### Calculated work function, surface energy and band gap for films with (11-20) faces

The table below lists the work function, surface energy and band gap of 9 films with (11-20) faces. I calculated all values with LDA in VASP.

| crystal | crystal structure | film | work function (eV) | surface energy (J/m²) | band gap (eV) |
|---|---|---|---|---|---|
| ZnGaNiBi(11-20) | P3m1 | 6.1 Å | 4.715 | 0.89 | 0.0 |
| WN(11-20) | WC type | 4.3 Å | 4.699 | 2.44 | 0.0 |
| TiWC2(11-20) | R-3m | 9.1 Å | 4.527 | 3.51 | 0.0 |
| LuAuGe(11-20) | P6_3mc | 8.7 Å | 4.309 | 1.61 | 0.0 |
| TaNbN2(11-20) | P-6m2 | 4.4 Å | 4.245 | 3.55 | 0.0 |
| Ti2CN(11-20) | R-3m | 4.5 Å | 4.120 | 3.86 | 0.0 |
| TlPb(11-20) | R-3m | 10.3 Å | 4.013 | 0.48 | 0.0 |
| HfTaC2(11-20) | R-3m | 7.9 Å | 3.993 | 3.91 | 0.0 |
| SrCuAgSi(11-20) | R3m | 4.2 Å | 3.781 | 1.03 | 0.0 |

Of all the crystals in the table, HfTaC2(11-20) has the highest surface energy, 3.91 J/m². The lowest surface energy, 0.48 J/m², belongs to TlPb(11-20). There is no obvious pattern connecting the work function with the surface energy in this set. Nearly equal work functions need not mean similar surface energies. TlPb(11-20) has 4.013 eV and 0.48 J/m², HfTaC2(11-20) has 3.993 eV and 3.91 J/m². The 3 crystals that contain carbon have a mean surface energy of 3.76 J/m², the others one of 1.67 J/m².